This table covers 18 crystals that contain nitrogen. Its columns hold the mean nearest-neighbour distance and formation energy, which we obtain from LDA calculations in SIESTA.

| crystal | mean nearest-neighbour distance (Å) | formation energy (eV/atom) |
|---|---|---|
| AlIn3As2N2 (C2) | 2.1438 | −0.400 |
| Ga3P2N (Cmc2_1) | 2.0859 | −0.491 |
| ZnGeN2 (Pna2_1) | 1.8936 | −0.683 |
| Si3Ge3N8 (Imm2) | 1.8517 | −0.976 |
| LiSiGeN3 (Cm) | 1.7906 | −1.200 |
| Ta3CN2 (R32) | 2.2080 | −1.364 |
| ZrMoN2 (P-3m1) | 2.1993 | −1.471 |
| HfTaCN (R3m) | 2.2061 | −1.512 |
| HfTa3CN3 (Pm-3m) | 2.1985 | −1.557 |
| ZrHf2W2N5 (Imm2) | 2.1669 | −1.672 |
| TaNbN2 (C2) | 2.1860 | −1.768 |
| Ta2NbN3 (P-6m2) | 2.1993 | −1.803 |
| TiAl3N4 (Pm-3m) | 2.0405 | −1.838 |
| YAlN2 (R-3m) | 2.1885 | −1.878 |
| Sc4GaN5 (R3m) | 2.0351 | −1.878 |
| YSc2GaN4 (P4/mmm) | 2.1173 | −1.904 |
| Sc4SN3 (Pm-3m) | 2.3099 | −2.312 |
| TiN (NiAs type) | 2.0949 | −2.321 |

In this table, the mean nearest-neighbour distance and the formation energy show no clear relation. Sc4SN3 has the largest mean nearest-neighbour distance in the table, 2.3099 Å, and LiSiGeN3 has the smallest mean nearest-neighbour distance, 1.7906 Å.